## Density and mean nearest-neighbour distance of crystals of space group Cm that contain sulfur

Below are 10 crystals of space group Cm that contain sulfur. The columns give their density and mean nearest-neighbour distance. These values come from MACE-MPA-0 calculations in MACE. The mean atomic mass is a property of the formula. The calculations do not produce it.

```
crystal        mean atomic mass (u)  density (g/cm³)  mean nearest-neighbour distance (Å)
In2Ge2Te4S                      102            5.503                                2.714
Ge3Sn2Se4S                       80            5.397                                2.682
GeBi2Te2S2                      116            6.159                                2.671
Cd2Bi2S4IBr                      98            5.896                                2.669
Mg2Ge2Te3Se2S                    77            4.782                                2.645
Cd6TeSe2S3                       88            5.013                                2.632
HfSnSe2S2                        87            5.575                                2.612
Cd5SeS4                          77            4.726                                2.587
Ga4TeSeS2                        69            4.563                                2.564
MnIn2AgSeS3                      71            4.563                                2.479
```

Crystals with a higher mean atomic mass mostly have a higher density as well. This is a tendency, not a strict rule. Compare In2Ge2Te4S with Cd2Bi2S4IBr. The mean atomic mass is higher for In2Ge2Te4S, at 102 u against 98 u. The density of In2Ge2Te4S, 5.503 g/cm³, is nevertheless lower than that of Cd2Bi2S4IBr, 5.896 g/cm³. The heavier atoms of In2Ge2Te4S would raise its density. The larger volume per atom lowers it more. That volume is 30.76 Å³, compared with 27.54 Å³ for Cd2Bi2S4IBr. Since density is mean atomic mass over volume per atom, In2Ge2Te4S ends up less dense than Cd2Bi2S4IBr. Among the crystals here, 7 contain selenium. For these, the density averages 4.946 g/cm³. For all others it averages 5.853 g/cm³.